### Net spin moments per atom for a set of crystals that contain ruthenium

Calculations with PBEsol in VASP were carried out for 12 crystals that contain ruthenium, and the resulting net spin moments per atom are tabulated below. All structures used here had been relaxed beforehand, with PBE. Unlike the other columns, the mean atomic mass is obtained from the formula alone and was not calculated.

```
crystal         structure  mean atomic mass (u)  net moment per atom (μB)
Ru3O4               Fd-3m                  52.5                      0.07
Ba3ZrRuSnO9          Amm2                  57.8                      0.14
BaSrRuSnO6            I-4                  54.1                      0.20
Li4IrRuO6              C2                  34.8                      0.25
RuBC                P-6m2                  41.3                      0.25
Ba3ZrRu2O9          P-3m1                  56.6                      0.26
LiTlRu2            I4/mmm                 103.4                      0.34
SrCaRu2O6           I-42m                  42.6                      0.36
Co2RuO4              Imma                  40.4                      0.39
Sc2FeRuO6              R3                  34.3                      0.40
Co2Ru3              P-3m1                  84.2                      0.46
Ag2Ru        antifluorite                 105.6                      0.63
```

Of the crystals listed, Ag2Ru has the largest net spin moment per atom (0.63 μB), while Ru3O4 has the smallest net spin moment per atom (0.07 μB). The net spin moment per atom and the mean atomic mass appear to vary independently of each other in this set. The table may be divided into the 8 crystals that contain oxygen and the others. The mean net spin moment per atom is 0.26 μB in the first group and 0.42 μB in the second.